# Calculated band gaps of crystals of four elements

For 13 crystals of four elements, we calculated band gaps with HSE06@PBE, using GPAW 26.7.0. The results are given in the following table. Structural relaxation had been done separately, with PBE, prior to the calculations reported here. The mean atomic mass requires no calculation of the crystal. It is obtained from the formula alone.

<table>
<tr><th>crystal</th><th>structure</th><th>mean atomic mass (u)</th><th>band gap (eV)</th></tr>
<tr><td>InAgPCl</td><td>P3m1</td><td>72.28</td><td>1.6</td></tr>
<tr><td>Zn3Hg3Pb2S8</td><td>P3m1</td><td>91.80</td><td>0.9</td></tr>
<tr><td>KGe2BiP4</td><td>I-4</td><td>64.65</td><td>0.6</td></tr>
<tr><td>Ca2TaInO6</td><td>P4/mmm</td><td>47.19</td><td>3.0</td></tr>
<tr><td>NaSn2BiO6</td><td>C2/m</td><td>56.54</td><td>3.0</td></tr>
<tr><td>KNaBr2F8</td><td>I422</td><td>31.16</td><td>4.7</td></tr>
<tr><td>Y2Si3N4O3</td><td>P-42_1m</td><td>30.51</td><td>4.2</td></tr>
<tr><td>Rb2Na2PBr</td><td>P4mm</td><td>54.63</td><td>0.8</td></tr>
<tr><td>Si2GeSnO8</td><td>Cmm2</td><td>31.29</td><td>4.0</td></tr>
<tr><td>Y2In3BP6</td><td>Cm</td><td>59.91</td><td>0.9</td></tr>
<tr><td>Cs4NbTlBr12</td><td>R-3m</td><td>99.32</td><td>2.0</td></tr>
<tr><td>Sr2HfPbO6</td><td>I4/m</td><td>65.69</td><td>3.7</td></tr>
<tr><td>K2Pb2SbP</td><td>P3m1</td><td>107.55</td><td>0.5</td></tr>
</table>

At the upper end of the band gap column stands KNaBr2F8 with 4.7 eV. At the lower end stands K2Pb2SbP with 0.5 eV. There is a general tendency for the mean atomic mass to be lower in crystals whose band gap is larger. Against this trend, Cs4NbTlBr12 has a larger band gap than KGe2BiP4 (2.0 eV versus 0.6 eV), and still the mean atomic mass of Cs4NbTlBr12 is higher: 99.32 u against 64.65 u. The same kind of deviation is seen between Sr2HfPbO6 and Rb2Na2PBr. The band gap of Sr2HfPbO6 is larger than that of Rb2Na2PBr (3.7 eV and 0.8 eV), and yet the mean atomic mass of Sr2HfPbO6 is higher, at 65.69 u against 54.63 u. Among the entries, 5 contain phosphorus. Their mean band gap is 0.9 eV, compared with 3.2 eV for the rest. Calculations of this kind do not show whether all of these crystals can be made, and some of them exist only on paper.